Change in volume per atom, distance to the site's neighbours and maximum gap near the Fermi level computed for point defects in crystals that contain indium

Below are change in volume per atom, distance to the site's neighbours and maximum gap near the Fermi level of 9 point defects in crystals that contain indium. All values were calculated with PBEsol using the unnamed code.

```
crystal       crystal structure                                                               defect  change in volume (%)  mean distance to neighbours (Å)  max. gap near the Fermi level (eV)
ZnIn2Se4                    I-4    Cd-doped, −1% biaxial strain in the (001) plane, cell of 35 atoms                 -0.46                           2.6310                                 0.9
Li2In2SeS3                   C2                                                             12.5% Sn                  0.74                           2.6079                                 1.3
AlIn3P4                   P-42m  Cd-doped, −2.4% biaxial strain in the (001) plane, cell of 32 atoms                  0.88                           2.5114                                 1.1
Al2GaInSbAs3                 P1                                                             16.7% Ge                 -0.95                           2.4592                                 0.3
Al2GaIn2P5                  R3m                                           Ge-doped, cell of 40 atoms                 -1.01                           2.3706                                 0.8
InPS4                        C2                     25% As, +0.75% biaxial strain in the (100) plane                 -0.69                           2.3090                                 0.6
AlGaIn2P4                    Cm                                                              6.25% C                 -3.42                           2.0782                                 1.0
Ga3InO6                      Cm                                                             11.1% Si                 -0.98                           1.8377                                 1.6
In2Ge2O7                  Fd-3m                                           Si-doped, cell of 44 atoms                 -1.17                           1.8023                                 1.3
```

Of all entries, Cd-doped AlIn3P4 reaches the largest change in volume per atom (0.88 %), while AlGaIn2P4 with 6.25% C has the smallest (-3.42 %). The change in volume per atom and the distance to the site's neighbours tend to increase together across the table. Cd-doped AlIn3P4 and Cd-doped ZnIn2Se4 go against this: Cd-doped AlIn3P4 has the larger change in volume per atom (0.88 % against -0.46 %), yet its distance to the site's neighbours is smaller, 2.5114 Å against 2.6310 Å. The 4 crystals that contain gallium have a mean change in volume per atom of -1.59 %, the others one of -0.14 %.